For each of 10 crystals that contain sulfur, the bulk modulus, mean nearest-neighbour distance and longitudinal speed of sound given in the table were obtained from PET-OMat-S+D3(BJ) calculations carried out with UPET.

| crystal | structure | bulk modulus (GPa) | mean nearest-neighbour distance (Å) | longitudinal speed of sound (km/s) |
|---|---|---|---|---|
| K8Se3S | Pm-3m | 16.65 | 3.23 | 3.396 |
| K4SeS | P4/mmm | 20.38 | 3.22 | 3.844 |
| Sb2TeSeS | C2/m | 30.67 | 2.83 | 2.984 |
| Hg4TeS3 | P-43m | 49.62 | 2.61 | 2.987 |
| Hg2SeS | P-4m2 | 51.88 | 2.60 | 3.078 |
| Cd4TeSeS2 | Cm | 49.71 | 2.60 | 3.579 |
| Mg4Te2SeS | Pm | 43.32 | 2.56 | 4.173 |
| Li2CdSnS4 | I-42m | 42.73 | 2.41 | 4.282 |
| MgZn2SeS2 | P3m1 | 65.17 | 2.36 | 5.023 |
| LiAgB2S4 | I-4 | 88.36 | 2.06 | 5.971 |

LiAgB2S4 shows the highest bulk modulus in the set, 88.36 GPa, while the lowest bulk modulus, 16.65 GPa, is found for K8Se3S. On the whole, a larger mean nearest-neighbour distance is accompanied by a lower bulk modulus. One departure from the trend concerns Hg2SeS and Li2CdSnS4. With 2.60 Å against 2.41 Å, Hg2SeS has the larger mean nearest-neighbour distance, but its bulk modulus (51.88 GPa) is higher than that of Li2CdSnS4 (42.73 GPa).